### Table of densities of states at the Fermi level for crystals of two elements

Here the calculated densities of states at the Fermi level are shown for 12 crystals of two elements. The values come from LDA calculations carried out in GPAW. The crystal structures used here were relaxed beforehand with PBE+D3(BJ). Unlike the other columns, the mean atomic mass needs no calculation, since it is fixed by the formula alone.

```
crystal  structure  mean atomic mass (u)  DOS at the Fermi level (states/eV per atom)
ZrCl3        P-31m                    49                                          0.9
YCl           R-3m                    62                                          2.0
ZrCl          R-3m                    63                                          0.3
HfCl3        P-31m                    71                                          0.7
InS       P6_3/mmc                    73                                          0.5
InS      NiAs type                    73                                          0.3
GaSe      P6_3/mmc                    74                                          0.4
InAs        P4/nmm                    95                                          0.2
GaTe      P6_3/mmc                    99                                          0.0
GaTe     rock salt                    99                                          0.4
HfCl          R-3m                   107                                          0.2
In2Te3        R-3m                   122                                          0.3
```

As a general tendency, the density of states at the Fermi level and the mean atomic mass move in opposite directions: crystals whose density of states at the Fermi level is higher usually have a lower mean atomic mass. One exception is InS (P6_3/mmc) compared with ZrCl: its density of states at the Fermi level is higher, 0.5 states/eV per atom against 0.3 states/eV per atom, but its mean atomic mass of 73 u is higher than the 63 u of ZrCl. Likewise, GaTe (rock salt) has a higher density of states at the Fermi level than InS (NiAs type) (0.4 states/eV per atom and 0.3 states/eV per atom), while its mean atomic mass is higher than that of InS (NiAs type) (99 u and 73 u).